Computed surface energy and work function of films that contain copper

Gathered in the table are 7 films that contain copper, together with their surface energy and work function as calculated with Quantum ESPRESSO using PBE.

```
crystal        crystal structure    film  surface energy (J/m²)  work function (eV)
LiCuO(100)                I4/mmm   8.5 Å                   2.23                 5.3
Co3NiCu(010)                Imm2   3.5 Å                   2.19                 4.7
ZnCu(110)              CsCl type  12.5 Å                   1.11                 4.6
CoCu3Ag(010)                Imm2   7.3 Å                   1.42                 4.4
MgCuSn(110)         half-Heusler  11.0 Å                   0.83                 4.2
LaCu2Ge2(100)             I4/mmm   4.2 Å                   1.19                 3.9
LiIn4Cu(100)                I422  13.5 Å                   0.50                 3.8
```

At one end of the range of work functions stands LiCuO(100) with 5.3 eV, at the other LiIn4Cu(100) with 3.8 eV. Taken together, the entries show the work function growing with the surface energy in most cases, so that a higher surface energy mostly goes with a larger work function. One pair that goes against it is CoCu3Ag(010) and ZnCu(110). Although CoCu3Ag(010) has the higher surface energy, 1.42 J/m² compared with 1.11 J/m², its work function of 4.4 eV is smaller than the 4.6 eV of ZnCu(110).